For this table we calculated the band gaps of 17 crystals that contain oxygen, using HSE06+D3(BJ)-ATM as implemented in the unnamed code. The geometries going into these calculations come from a prior relaxation with PBE. The mean atomic mass column needs no calculation of its own, since the formula fixes it.

```
crystal,structure,band gap (eV),mean atomic mass (u)
Li8S3O,Pm-3m,4.078,14.0
Mg4As2O9,P-3c1,4.906,26.1
Mg4As2O9,P-3,2.941,26.1
Mg2Al3InO8,Cm,4.514,26.6
MgZnO2,P3m1,3.410,30.4
ZrTiN2O,Cc,2.762,36.6
ZnO,P6_3mc,2.344,40.7
VAgO3,C2/c,3.218,41.4
Ca2In2O5,Ima2,2.259,43.3
InGaZnO4,R3m,2.787,44.8
Zr2N2O,C2/m,2.891,45.3
Al2TlCuO4,P-6m2,0.000,48.2
In2WO6,P4_2/mnm,2.943,56.6
ZrHf3O8,I-42m,6.110,62.9
Hf3SnO8,I-42m,5.232,65.2
HfO2,P2_1/c,5.633,70.2
LiAuO,I4/mmm,1.891,73.3
```

For these crystals, band gap and mean atomic mass vary largely independently of each other. Mg4As2O9 (P-3) and In2WO6 have nearly the same band gap (2.941 eV and 2.943 eV), but their mean atomic masses clearly differ: 26.1 u against 56.6 u.